### Table of density and formation energy for a set of crystals that contain aluminium

The table below lists the density and formation energy of 14 crystals that contain aluminium, all calculated with PBE in VASP 6.6.1.

<table>
<tr><th>crystal</th><th>structure</th><th>density (g/cm³)</th><th>formation energy (eV/atom)</th></tr>
<tr><td>ZrHf3Al4N8</td><td>P-3m1</td><td>8.4</td><td>−1.157</td></tr>
<tr><td>AlFe6AsN2</td><td>I-42m</td><td>7.4</td><td>−0.169</td></tr>
<tr><td>VAlAg4O6</td><td>F222</td><td>6.7</td><td>−1.168</td></tr>
<tr><td>Mn2Al6Cu3Re</td><td>C2/m</td><td>6.6</td><td>−0.215</td></tr>
<tr><td>Y3AlN4</td><td>C2/m</td><td>5.4</td><td>−1.396</td></tr>
<tr><td>Al2In2BiSbAs2</td><td>Pmm2</td><td>5.2</td><td>−0.159</td></tr>
<tr><td>ScAlIn2N4</td><td>Pm</td><td>5.2</td><td>−0.649</td></tr>
<tr><td>AlGaIn3Sb4As</td><td>Cm</td><td>5.2</td><td>−0.152</td></tr>
<tr><td>Al2Ga2Sb3As</td><td>Pm</td><td>4.6</td><td>−0.209</td></tr>
<tr><td>ZrAl2</td><td>cubic Laves</td><td>4.5</td><td>−0.542</td></tr>
<tr><td>Al4GaIn2As7</td><td>Imm2</td><td>4.4</td><td>−0.384</td></tr>
<tr><td>Al3In3Sb2AsP3</td><td>Pmm2</td><td>4.3</td><td>−0.272</td></tr>
<tr><td>YAl2P</td><td>P6_222</td><td>3.5</td><td>−0.348</td></tr>
<tr><td>Al3Ga3AsP5</td><td>Pmm2</td><td>3.4</td><td>−0.500</td></tr>
</table>

The density does not follow the formation energy in any obvious way here. ZrHf3Al4N8 stands out with the highest density in the table (8.4 g/cm³), and Al3Ga3AsP5 has the lowest density (3.4 g/cm³).